**Elemental crystals compared by density and mean nearest-neighbour distance**

Below are calculated values of density and mean nearest-neighbour distance for 11 elemental crystals. The calculations used PBE+D3 in GPAW.

```
crystal  structure  density (g/cm³)  mean nearest-neighbour distance (Å)
Te          P3_121              6.4                               2.8938
Al             fcc              2.8                               2.8340
Se          P3_121              5.1                               2.4307
In             hcp              7.2                               3.3411
Si        I4_1/amd              3.1                               2.4816
Cd             hcp              8.7                               2.9850
Se           Pm-3m              5.9                               2.8072
Cd          P6/mmm              8.4                               2.9533
In          I4/mmm              7.2                               3.3077
In          P6/mmm              7.2                               3.1344
Se          P3_221              5.1                               2.4307
```

In this table, the mean nearest-neighbour distance tends to be larger where the density is higher. Cd (hcp) and In (hcp) do not fit the tendency. The density is 8.7 g/cm³ for Cd (hcp) and 7.2 g/cm³ for In (hcp). The mean nearest-neighbour distance is 2.9850 Å for Cd (hcp) and 3.3411 Å for In (hcp), so the mean nearest-neighbour distance of Cd (hcp) is smaller.